## Point defects in crystals that contain niobium: change in volume per atom, distance to the site's neighbours and substitution energy

We start from a table of 10 point defects in crystals that contain niobium. For each one it gives the change in volume per atom, distance to the site's neighbours and substitution energy, as calculated with PBEsol in VASP.

| crystal | crystal structure | defect | change in volume (%) | mean distance to neighbours (Å) | substitution energy (eV) |
|---|---|---|---|---|---|
| Ta4NbC5 | C2/m | Ti-doped, cell of 30 atoms | -0.58 | 2.20 | -0.86 |
| TaNb2VN4 | Pmm2 | Hf-doped, cell of 32 atoms | 0.52 | 2.20 | -0.33 |
| Ba2ScNbO6 | Fm-3m | La-doped, cell of 40 atoms | 4.03 | 2.29 | 2.28 |
| TaNb2N3 | P-6m2 | Bi-doped, +1.5% biaxial strain in the (0001) plane, cell of 24 atoms | 1.82 | 2.42 | 6.65 |
| TaNb3P4 | C2 | O-doped, cell of 32 atoms | -1.73 | 2.43 | -0.15 |
| NbP | I4_1md | Ti-doped, cell of 36 atoms | -0.18 | 2.50 | -0.08 |
| NaLaScNbO6 | C2/m | Ba-doped, cell of 40 atoms | 1.13 | 2.73 | 3.91 |
| YNbSi4 | Amm2 | Sc-doped, cell of 30 atoms | 1.11 | 2.75 | -0.45 |
| Sr2TiNbO6 | I4/m | K-doped, cell of 30 atoms | -0.22 | 2.83 | 1.61 |
| Nb3Pt | Pm-3n | Ti-doped, cell of 32 atoms | -0.32 | 2.96 | -0.52 |

The highest substitution energy in the table is that of Bi-doped TaNb2N3, at 6.65 eV. At the other end stands Ti-doped Ta4NbC5, with -0.86 eV. If we order the crystals by change in volume per atom, the substitution energy mostly increases along the list as well. A case that runs against it is Sc-doped YNbSi4, whose change in volume per atom of 1.11 % exceeds the -0.22 % of K-doped Sr2TiNbO6, while its substitution energy of -0.45 eV is lower than the value for K-doped Sr2TiNbO6, 1.61 eV. Comparing Ti-doped Nb3Pt with O-doped TaNb3P4 gives a further exception. With a change in volume per atom of -0.32 %, Ti-doped Nb3Pt lies above O-doped TaNb3P4 at -1.73 %, so Ti-doped Nb3Pt has the larger change in volume per atom. Even so, its substitution energy of -0.52 eV is lower than the -0.15 eV found for O-doped TaNb3P4. The change in volume per atom is 1.13 % for Ba-doped NaLaScNbO6 and 1.11 % for Sc-doped YNbSi4, nearly the same. The substitution energy, however, is 3.91 eV for the first and -0.45 eV for the second.

We consider neutral defects only, with energies given for atoms exchanged with the pure elements.